## Calculated electron affinity, ionisation energy, mean nearest-neighbour distance and band gap for films that contain magnesium

The following table gives calculated values of electron affinity, ionisation energy, mean nearest-neighbour distance and band gap for 11 films that contain magnesium. All calculations used PBEsol and were run in VASP.

```
crystal            crystal structure    film  electron affinity (eV)  ionisation energy (eV)  mean nearest-neighbour distance (Å)  band gap (eV)
MgSiP2(110)                    I-42d  16.2 Å                    4.34                    5.47                                2.299            1.1
MgCd3Se3S(11-20)                 R3m   8.5 Å                    4.22                    5.92                                2.528            1.7
Mg3Zn2O5(100)                   C2/m   4.3 Å                    4.08                    4.20                                1.886            0.0
MgZnO2(010)                     C2/m   7.5 Å                    3.97                    4.80                                2.037            0.8
MgZnSe2(11-20)                  P3m1   6.1 Å                    3.48                    5.97                                2.432            2.5
Mg2Zn2SeS3(11-20)               P3m1   7.9 Å                    3.44                    6.12                                2.332            2.7
CaLi4MgSi2(11-20)                R3m  11.2 Å                    3.43                    3.64                                2.615            0.2
MgWO4(001)                      P2/c   4.9 Å                    3.36                    7.78                                1.811            4.4
MgSiO3(001)                     C2/m  22.1 Å                    3.28                    6.08                                1.701            2.8
Mg4ZnO5(001)                    Immm  14.9 Å                    2.78                    4.65                                2.063            1.9
MgO(11-20)                  wurtzite   6.6 Å                    2.63                    5.70                                1.922            3.1
```

Crystals with a larger band gap tend to have a higher ionisation energy as well. Compare Mg4ZnO5(001) and MgSiP2(110): the band gap is 1.9 eV for Mg4ZnO5(001) and 1.1 eV for MgSiP2(110), so Mg4ZnO5(001) has the larger band gap. Its ionisation energy, however, is lower: 4.65 eV against 5.47 eV.